**Computed bulk modulus and elastic constant C11 of crystals that contain nickel**

The table lists 8 crystals that contain nickel with their bulk modulus and elastic constant C11, calculated with PET-OMat-S in UPET.

| crystal | structure | bulk modulus (GPa) | C11 (GPa) |
|---|---|---|---|
| Ta3NbNi8 | P3m1 | 214.0 | 327.5 |
| FeNi2SbO6 | R3 | 163.3 | 293.4 |
| Ni5Ru3Si2Ge2 | P3m1 | 203.6 | 328.8 |
| Fe2CoNi5 | P4/mmm | 177.8 | 352.1 |
| In2NiO4 | spinel | 136.8 | 145.1 |
| LaNiPtSi2 | I4mm | 120.2 | 192.2 |
| Al4CoNi2Ag | P4/mmm | 141.6 | 245.3 |
| TaNi6W | P-6m2 | 235.6 | 388.3 |

Crystals with a higher elastic constant C11 mostly have a higher bulk modulus as well. For Fe2CoNi5 and Ta3NbNi8, the elastic constant C11 is 352.1 GPa and 327.5 GPa, and the bulk modulus is 177.8 GPa and 214.0 GPa. Here the crystal with the higher elastic constant C11 has the lower bulk modulus, against the tendency.